## A table of formation energy, estimated Vickers hardness and bulk modulus for crystals that contain gallium

The table below lists the formation energy, estimated Vickers hardness and bulk modulus of 8 crystals that contain gallium, all calculated with PET-OMAD-S in UPET 0.3.1.

| crystal | formation energy (eV/atom) | estimated Vickers hardness (GPa) | bulk modulus (GPa) |
|---|---|---|---|
| GaB2Sb3 (P3m1) | 0.327 | 6 | 77 |
| AlGa2SbAs2 (Pmn2_1) | -0.264 | 5 | 59 |
| GaInP2 (P-4m2) | -0.281 | 5 | 71 |
| GaAs (zinc blende) | -0.311 | 6 | 64 |
| GaAlAs2 (P-4m2) | -0.369 | 6 | 65 |
| Al2Ga4As3P3 (C2) | -0.400 | 6 | 73 |
| AlGa3In2N6 (P3m1) | -0.483 | 12 | 160 |
| Al4GaIn2N7 (Imm2) | -0.883 | 13 | 172 |

There is a general tendency for the estimated Vickers hardness to be lower in crystals whose formation energy is higher. Exceptions exist. For GaB2Sb3, the formation energy is 0.327 eV/atom and the estimated Vickers hardness 6 GPa, for GaInP2 they are -0.281 eV/atom and 5 GPa, so the formation energy of GaB2Sb3 is higher while its estimated Vickers hardness is higher. The highest formation energy in the table belongs to GaB2Sb3 (0.327 eV/atom). The lowest formation energy belongs to Al4GaIn2N7 (-0.883 eV/atom). Whether every one of these crystals can be synthesised is not something these calculations answer, and a few are purely hypothetical.